# Values of net spin moment per atom and density of states near the Fermi level for films that contain cobalt

Calculated net spin moment per atom and density of states near the Fermi level are given here for 9 films that contain cobalt. The method is PBEsol, and the program is VASP 6.6.1.

| crystal | crystal structure | film | net moment per atom (μB) | DOS within 0.2 eV of the Fermi level (states/eV per atom) |
|---|---|---|---|---|
| MnAl2Co(110) | P4/mmm | 7.9 Å | 0.69 | 0.818 |
| FeCoPd(110) | I4mm | 5.8 Å | 1.68 | 1.094 |
| Co4Rh(010) | Immm | 5.2 Å | 1.57 | 1.668 |
| TaCo2Cu(11-20) | P3m1 | 8.0 Å | 0.59 | 1.175 |
| Al4Co3Ni2Ru3(100) | P2/m | 6.1 Å | 0.36 | 1.153 |
| FeCoPt2(110) | – | 8 Å, Co at the surface | 1.42 | 1.118 |
| AlFeCo2(010) | – | 8 Å, Al at the surface | 1.20 | 0.954 |
| CoCuRu(001) | – | 11 Å, Ru at the surface | 0.03 | 1.043 |
| MnCoSn(11-20) | P6_3/mmc | 8.6 Å | 1.40 | 0.811 |

The density of states near the Fermi level does not follow the net spin moment per atom in any clear way here. In the table, 3 crystals contain iron. Their mean net spin moment per atom is 1.43 μB, against 0.77 μB for the rest. The net spin moment per atom ranges from 0.03 μB for CoCuRu(001) to 1.68 μB for FeCoPd(110).